# Calculated formation energy and lattice parameter c of crystals of space group P31m

This section reports calculated formation energy and lattice parameter c for 12 crystals of space group P31m. All values were obtained with HSE06 as implemented in VASP.

| crystal | formation energy (eV/atom) | c (Å) |
|---|---|---|
| Al2InSi3C3N3 | −0.65 | 5.150 |
| Al6AsN5 | −1.23 | 5.189 |
| AlIn2Si3C3N3 | −0.37 | 5.305 |
| Sc6AsN5 | −1.73 | 5.440 |
| In6AsN5 | 0.05 | 5.905 |
| Si6Ge5C | 0.10 | 6.200 |
| Zn6TeS5 | −0.86 | 6.414 |
| MgZn3Cd2S6 | −0.95 | 6.527 |
| Al2GaAg3S6 | −0.70 | 6.851 |
| Zn6Te5S | −0.64 | 6.981 |
| Cd5HgSe6 | −0.68 | 7.101 |
| CdHg5Se6 | −0.37 | 7.133 |

The lattice parameter c and the formation energy do not appear to be related in any systematic way here. Dividing the table into the 5 crystals that contain nitrogen and the remainder gives mean lattice parameters c of 5.398 Å and 6.744 Å, respectively. The lattice parameter c ranges from 5.150 Å for Al2InSi3C3N3 to 7.133 Å for CdHg5Se6.